For 6 films with (001) faces, the table gives the electron affinity, ionisation energy and minimum direct gap as calculated with PBE+D3 in GPAW 26.7.0. Before these calculations, the structures were relaxed with PBEsol.

```
crystal         crystal structure    film  electron affinity (eV)  ionisation energy (eV)  minimum direct gap (eV)
BeO(001)                 P4_2/mnm   4.0 Å                     1.9                     6.7                    4.785
Na5Br2Cl3(001)               C2/m  12.8 Å                     2.0                     6.6                    4.543
NaBr(001)               rock salt   8.9 Å                     2.0                     6.4                    4.313
SiO2(001)                P4_12_12   8.8 Å                     3.8                     7.8                    4.040
BiAsO4(001)                I4_1/a   5.8 Å                     4.2                     6.8                    2.808
TeO2(001)                P4_32_12   9.3 Å                     2.8                     5.3                    2.666
```

The minimum direct gap and the electron affinity mostly move in opposite directions: crystals with a larger minimum direct gap usually show a smaller electron affinity. The tendency does not hold for SiO2(001) and TeO2(001). Although SiO2(001) has a larger minimum direct gap (4.040 eV, compared with 2.666 eV), its electron affinity is larger: 3.8 eV against 2.8 eV. Of the crystals in the table, BeO(001) has the largest minimum direct gap, 4.785 eV, and TeO2(001) the smallest minimum direct gap, 2.666 eV.